## Table: maximum shift of a host atom and defect formation energy of point defects in crystals that contain sulfur

Here are maximum shift of a host atom and defect formation energy for 8 point defects in crystals that contain sulfur. None of these are measured. They were calculated with PET-MAD-S 1.6 in UPET.

| crystal | crystal structure | defect | max. shift of a host atom (Å) | defect formation energy (eV) |
|---|---|---|---|---|
| Cd2SeS | P3m1 | Se vacancy (site 3 of 3), cell of 35 atoms | 0.6 | 3.03 |
| Zr2HfS6 | – | S vacancy (next to 1 Hf and 2 Zr), sheet, cell of 26 atoms | 0.4 | 2.82 |
| SnPb5Se2S4 | Cmmm | Sn-on-Se antisite (site 1 of 2), cell of 24 atoms | 0.1 | 2.52 |
| TiS | NiAs type | S interstitial, cell of 37 atoms | 1.0 | 2.44 |
| ZnS | P6_3mc | S vacancy (site 1 of 2), cell of 31 atoms | 0.6 | 2.07 |
| Mg8TeSe3S4 | P3m1 | Te interstitial, cell of 49 atoms | 1.8 | 1.93 |
| PbSnS2 | R-3m | S interstitial, cell of 29 atoms | 1.0 | 1.07 |
| BeCd3Se2S2 | Cmm2 | F interstitial, cell of 33 atoms | 2.0 | -2.74 |

The highest defect formation energy in the table belongs to the Se vacancy in Cd2SeS. The lowest belongs to the F interstitial in BeCd3Se2S2. Crystals with a larger maximum shift of a host atom mostly have a lower defect formation energy. Compare the Se vacancy in Cd2SeS with the Sn-on-Se antisite in SnPb5Se2S4. The Se vacancy in Cd2SeS has the larger maximum shift of a host atom: 0.6 Å against 0.1 Å. Its defect formation energy is higher, though: 3.03 eV against 2.52 eV.